Computed layer spacing, mean nearest-neighbour distance and energy above the bulk of sheets that contain oxygen

The table lists layer spacing, mean nearest-neighbour distance and energy above the bulk for 7 sheets that contain oxygen. All values were calculated with MACE-MPA-0+D3(BJ) in MACE 0.3.16.

<table>
<tr><th>crystal</th><th>form</th><th>layer spacing (Å)</th><th>mean nearest-neighbour distance (Å)</th><th>energy above the bulk (J/m²)</th></tr>
<tr><td>AsPO4</td><td>3 layers</td><td>4.22</td><td>1.5954</td><td>0.843</td></tr>
<tr><td>K2Pb3C3O9F2</td><td>2 layers</td><td>11.86</td><td>1.7165</td><td>0.397</td></tr>
<tr><td>As2O3</td><td>2 layers</td><td>6.63</td><td>1.8164</td><td>0.437</td></tr>
<tr><td>PtO2</td><td>3 layers</td><td>4.38</td><td>2.0515</td><td>0.768</td></tr>
<tr><td>Li4I2O</td><td>2 layers</td><td>7.55</td><td>2.2203</td><td>0.495</td></tr>
<tr><td>PbO</td><td>3 layers</td><td>5.85</td><td>2.2655</td><td>0.478</td></tr>
<tr><td>NbIBrO</td><td>2 layers</td><td>7.24</td><td>2.3118</td><td>0.286</td></tr>
</table>

Sorting by the layer spacing roughly sorts the crystals by the energy above the bulk in reverse. The tendency does not hold for Li4I2O and As2O3. Li4I2O has a larger layer spacing (7.55 Å vs. 6.63 Å). Its energy above the bulk is nonetheless higher (0.495 J/m² vs. 0.437 J/m²). K2Pb3C3O9F2 has the largest layer spacing in the table, at 11.86 Å. AsPO4 has the smallest, at 4.22 Å.